The table holds calculated longitudinal speed of sound, shear modulus and maximum zone-centre phonon frequency without LO shift. It covers 14 crystals of space group Amm2. The calculations used PET-OMAD-S in UPET 0.3.1. The mean atomic mass is not a calculated result. It follows from the formula.

```
crystal      longitudinal speed of sound (km/s)  mean atomic mass (u)  shear modulus (GPa)  max. phonon at Γ, no LO shift (cm⁻¹)
ZrSi3C4                                     8.6                 27.94                 83.2                                820.66
V2Si3Ge                                     7.7                 43.13                120.7                                383.18
WGeO5                                       6.9                 48.07                 83.7                                875.29
Mo2Si3Ge                                    7.5                 58.13                150.1                                387.99
TiNbCu4                                     5.0                 65.83                 40.9                                260.95
Ca2GaIn                                     4.0                 66.17                 22.6                                194.88
Nb2Ru3MoSi3                                 6.6                 74.36                108.0                                441.06
HfTa3Si8                                    5.4                 78.83                 72.0                                461.83
Ca2InSb                                     3.7                 79.18                 19.1                                174.00
Zr2GaSb                                     4.7                 93.48                 44.7                                222.59
Ta2Ru3MoSi3                                 6.0                 93.92                111.9                                443.41
TaW3N4                                      5.8                 98.56                142.4                                551.66
Ag7Au2Sn3                                   3.1                125.43                  8.8                                162.41
In7Au4Sb                                    2.9                142.78                 11.9                                146.96
```

There is a positive tendency. Where the longitudinal speed of sound is higher, the shear modulus is mostly higher too. Compare ZrSi3C4 and TaW3N4. The longitudinal speed of sound of ZrSi3C4 is higher: 8.6 km/s against 5.8 km/s. But its shear modulus is lower: 83.2 GPa against 142.4 GPa. Crystals that contain indium: 3 entries, mean shear modulus 17.9 GPa. All others: mean shear modulus 87.9 GPa. The highest shear modulus belongs to Mo2Si3Ge, at 150.1 GPa. The lowest shear modulus belongs to Ag7Au2Sn3, at 8.8 GPa.